## The maximum gap near the Fermi level and maximum atomic spin moment of point defects in crystals that contain oxygen

The table below lists the maximum gap near the Fermi level and maximum atomic spin moment of 12 point defects in crystals that contain oxygen, all calculated with r2SCAN in VASP. Each structure had first been relaxed with LDA, a separate method from that used for the calculations themselves.

\begin{tabular}{lrrrr}
\hline
crystal & crystal structure & defect & max. gap near the Fermi level (eV) & max. spin moment of an atom (μB) \\
\hline
Mg4CdCuO6 & P2/m & 16.7\% N & 1.732 & 0.667 \\
ScAlO3 & R-3 & Al vacancy, cell of 39 atoms & 4.474 & 0.405 \\
SnO2 & rutile & 25\% N, +3\% biaxial strain in the (001) plane & 1.316 & 0.620 \\
Na3ClO & Pm-3m & Na vacancy, cell of 34 atoms & 2.883 & 0.308 \\
FeH2SO5 & C2/c & Cl-doped, cell of 36 atoms & 1.185 & 3.495 \\
SiGeO4 & Pc & Ga-doped, cell of 24 atoms & 4.912 & 0.200 \\
CsAlO2 & Fd-3m & N-doped, cell of 32 atoms & 4.279 & 0.546 \\
MgO & rock salt & Mg vacancy, cell of 53 atoms & 5.923 & 0.177 \\
SrTiO3 & cubic perovskite & O interstitial, cell of 41 atoms & 1.553 & 1.044 \\
AgTcO4 & I4\_1/a & Ag vacancy, cell of 23 atoms & 1.661 & 0.208 \\
KLiMnO2 & C2/m & Li vacancy, cell of 29 atoms & 1.107 & 4.227 \\
La2Si3O9 & P6\_3/m & Ga-doped, cell of 28 atoms & 5.001 & 0.121 \\
\hline
\end{tabular}

A larger maximum gap near the Fermi level tends to go with a smaller maximum atomic spin moment in this table. One pair that breaks the pattern is N-doped CsAlO2 and the Ag vacancy in AgTcO4. Although N-doped CsAlO2 has a larger maximum gap near the Fermi level (4.279 eV, compared with 1.661 eV for the Ag vacancy in AgTcO4), its maximum atomic spin moment is larger (0.546 μB, compared with 0.208 μB). For maximum gap near the Fermi level, the Mg vacancy in MgO sits at the upper end of the table with 5.923 eV and the Li vacancy in KLiMnO2 at the lower end with 1.107 eV.